### Point defects in crystals that contain antimony and their calculated change in volume per atom and distance to the site's neighbours

The following table holds calculated values. It gives the change in volume per atom and distance to the site's neighbours for 10 point defects in crystals that contain antimony. The calculations used PBEsol in VASP 6.6.1.

| crystal | crystal structure | defect | change in volume (%) | mean distance to neighbours (Å) |
|---|---|---|---|---|
| GaInSb2 | P-4m2 | 25% Sn | 4.114 | 2.86 |
| AlGa5Sb6 | P3m1 | Sn-doped, cell of 36 atoms | -0.050 | 2.61 |
| LuNiSb | half-Heusler | Au-doped, cell of 24 atoms | 2.433 | 2.80 |
| Sr4Sb2O | I4/mmm | 12.5% Bi | -1.073 | 2.45 |
| InAlSb2 | Cm | 12.5% Hf | 0.301 | 2.79 |
| Sb2Te3 | Immm | 8.33% Bi | 0.225 | 3.14 |
| AlSb | Cmc2_1 | Mg-doped, +0.5% biaxial strain in the (11-20) plane, cell of 32 atoms | -0.025 | 2.77 |
| ScNiSb | half-Heusler | 25% Hf | -0.122 | 2.58 |
| GaIn2SbP2 | P3m1 | 12.5% Mg | -1.086 | 2.57 |
| GaSb | wurtzite | Mg-doped, cell of 36 atoms | 0.374 | 2.74 |

The largest distance to the site's neighbours belongs to Sb2Te3 with 8.33% Bi. The smallest distance to the site's neighbours belongs to Sr4Sb2O with 12.5% Bi. In most cases, the crystal with the larger distance to the site's neighbours also has the larger change in volume per atom. Sb2Te3 with 8.33% Bi and Au-doped LuNiSb form an exception. Sb2Te3 with 8.33% Bi has the larger distance to the site's neighbours of the two, with 3.14 Å against 2.80 Å. Its change in volume per atom, however, is smaller, with 0.225 % against 2.433 %. Au-doped LuNiSb has a distance to the site's neighbours of 2.80 Å, close to the 2.79 Å of InAlSb2 with 12.5% Hf. Its change in volume per atom of 2.433 % is clearly apart from the 0.301 % of InAlSb2 with 12.5% Hf.